The maximum zone-centre phonon frequency without LO shift, lattice parameter a and density of crystals of space group P4_2/nmc from calculation

Listed in the table are the maximum zone-centre phonon frequency without LO shift, lattice parameter a and density of 6 crystals of space group P4_2/nmc, computed with PBE+D3(BJ) using the VASP 6.6.1 code.

| crystal | max. phonon at Γ, no LO shift (cm⁻¹) | a (Å) | density (g/cm³) |
|---|---|---|---|
| SiS2 | 641.9 | 3.3499 | 2.50 |
| HgI2 | 132.9 | 4.4196 | 6.26 |
| GeS2 | 449.9 | 3.4829 | 3.46 |
| ZnCl2 | 309.3 | 3.6781 | 3.13 |
| PbS2 | 295.9 | 4.0526 | 5.80 |
| SnS2 | 375.1 | 3.7674 | 3.99 |

If you sort the table by maximum zone-centre phonon frequency without LO shift, you will find that a higher maximum zone-centre phonon frequency without LO shift generally means a smaller lattice parameter a. SnS2 and ZnCl2 are an example that does not fit. Although the maximum zone-centre phonon frequency without LO shift of SnS2 is higher (375.1 cm⁻¹, versus 309.3 cm⁻¹ for ZnCl2), its lattice parameter a is larger (3.7674 Å, versus 3.6781 Å). For SiS2 3.3499 Å, GeS2 3.4829 Å, SnS2 3.7674 Å, PbS2 4.0526 Å, where one element is replaced by the next one down the same group, the lattice parameter a goes up at each step. Of all the crystals in the table, HgI2 has the largest lattice parameter a, at 4.4196 Å, and SiS2 the smallest lattice parameter a, at 3.3499 Å.